Results for crystals that contain lead: mean nearest-neighbour distance and density of states near the Fermi level

Using VASP at the r2SCAN level, I obtained the mean nearest-neighbour distance and density of states near the Fermi level of 14 crystals that contain lead, as listed below. Unlike the other columns, the mean atomic mass comes from the formula and not from any calculation.

| crystal | structure | mean atomic mass (u) | mean nearest-neighbour distance (Å) | DOS within 0.2 eV of the Fermi level (states/eV per atom) |
|---|---|---|---|---|
| LuVPb2O6 | P4/mmm | 73.63 | 2.13 | 0.156 |
| GePb4C3 | Amm2 | 117.18 | 2.37 | 0.167 |
| Ge5Pb3 | Pm | 123.09 | 2.63 | 0.272 |
| PtSnPb4C4 | P3m1 | 119.06 | 2.31 | 0.460 |
| VPbS3 | cubic perovskite | 70.86 | 2.52 | 0.592 |
| ZnPb3 | P6_3/mmc | 171.74 | 3.32 | 0.475 |
| NbPbO3 | cubic perovskite | 69.62 | 2.20 | 0.395 |
| SiGePb2 | C2/m | 128.78 | 2.55 | 0.351 |
| K2PbIF6 | Fm-3m | 52.63 | 2.46 | 0.884 |
| MgPbF6 | P4/mmm | 43.19 | 2.06 | 0.306 |
| Al2PbC2 | P-3m1 | 57.04 | 2.21 | 0.213 |
| SiGe3Pb2 | Cm | 110.06 | 2.51 | 0.083 |
| Ge2SnPb5C2 | R3m | 132.40 | 2.56 | 0.375 |
| ZnPbSeS | P4/mmm | 95.90 | 2.82 | 0.184 |

The mean nearest-neighbour distance is largest for ZnPb3, with 3.32 Å, and smallest for MgPbF6, with 2.06 Å. Crystals with a higher mean atomic mass mostly have a larger mean nearest-neighbour distance as well. I note an exception in LuVPb2O6 and K2PbIF6: LuVPb2O6 has the higher mean atomic mass (73.63 u, against 52.63 u for K2PbIF6), while its mean nearest-neighbour distance of 2.13 Å is smaller than the 2.46 Å of K2PbIF6.